**Calculated elastic constant C12, volume per atom and Debye temperature of crystals that contain scandium**

Here we look at 17 crystals that contain scandium. Their elastic constant C12, volume per atom and Debye temperature, given in the table, come from calculations with SevenNet-0 carried out in SevenNet.

\begin{tabular}{lrrr}
\hline
crystal & C12 (GPa) & volume per atom (Å³) & elastic Debye temperature (K) \\
\hline
Sc3TiN4 (Pm-3m) & 131 & 11.0 & 704.99 \\
ScAlGa2O6 (R3) & 161 & 10.2 & 621.07 \\
Sc2AlInO6 (P-6m2) & 158 & 12.0 & 557.59 \\
Sc3In2N5 (R-3m) & 121 & 12.0 & 531.03 \\
ScGa2InO6 (P-3m1) & 133 & 11.7 & 519.88 \\
ScAlIn2O6 (R3) & 142 & 11.6 & 517.23 \\
Sc2AlGa3In2O12 (R3) & 149 & 11.0 & 515.53 \\
ScInO3 (R32) & 141 & 12.7 & 474.13 \\
Sc2FeRuO6 (R3) & 130 & 11.4 & 466.97 \\
ScAl2 (cubic Laves) & 68 & 18.2 & 415.87 \\
ScAlInBiO6 (R3) & 97 & 13.6 & 411.11 \\
LaSc2TiO6 (P-3m1) & 136 & 13.5 & 401.77 \\
La2ScGaO6 (P-6m2) & 121 & 14.9 & 399.14 \\
NaMg4Sc (F-43m) & 27 & 25.5 & 313.37 \\
ScFeBiSbO6 (R3) & 59 & 13.7 & 302.78 \\
ScAuO2 (R-3m) & 77 & 14.3 & 278.46 \\
ScGaAu2Se4 (P-3m1) & 26 & 26.2 & 145.85 \\
\hline
\end{tabular}

As a rule, though not without exceptions, a larger volume per atom goes together with a lower elastic constant C12 in this table. A case that runs against it is Sc2AlInO6, whose volume per atom of 12.0 Å³ exceeds the 11.0 Å³ of Sc3TiN4, while its elastic constant C12 of 158 GPa is higher than the value for Sc3TiN4, 131 GPa.

We find another departure from the pattern in ScInO3 and Sc2FeRuO6. With 12.7 Å³, the volume per atom of ScInO3 is larger than the 11.4 Å³ of Sc2FeRuO6, and yet the elastic constant C12 of ScInO3, 141 GPa, is higher than that of Sc2FeRuO6, 130 GPa. Averaging the elastic constant C12 over the 12 crystals that contain oxygen gives 125 GPa, compared with 75 GPa for the rest. The elastic constant C12 is highest for ScAlGa2O6, at 161 GPa, and lowest for ScGaAu2Se4, at 26 GPa.